### Computed Debye temperature, formation energy and elastic constant C44 of crystals that contain oxygen

The table lists 10 crystals that contain oxygen. For each, it gives the Debye temperature, formation energy and elastic constant C44. The values were calculated with MACE-MPA-0 in MACE.

| crystal | elastic Debye temperature (K) | formation energy (eV/atom) | C44 (GPa) |
|---|---|---|---|
| Zn2AlGa3O8 (R-3m) | 564.43 | −2.1383 | 68.29 |
| Mg3ZnO4 (P3m1) | 540.01 | −2.4570 | 42.00 |
| Ba2TaAlO6 (P4/mmm) | 509.20 | −3.0719 | 115.57 |
| ZrTiPb2O6 (P4/mmm) | 439.90 | −2.4748 | 70.61 |
| TaNbAg2O6 (R-3) | 430.33 | −2.0380 | 66.89 |
| Ba2HfPbO6 (Fm-3m) | 398.62 | −2.6881 | 68.69 |
| MgHf2ZnO6 (R3) | 389.95 | −3.0470 | 40.90 |
| GaInCu2O4 (P-3m1) | 384.36 | −1.3297 | 27.30 |
| SrSc2B2O7 (R32) | 360.78 | −3.1365 | 9.13 |
| MgHgO2 (P3m1) | 226.75 | −1.4935 | 9.63 |

Knowing the formation energy did not help to predict the elastic constant C44 here. The two were not clearly related.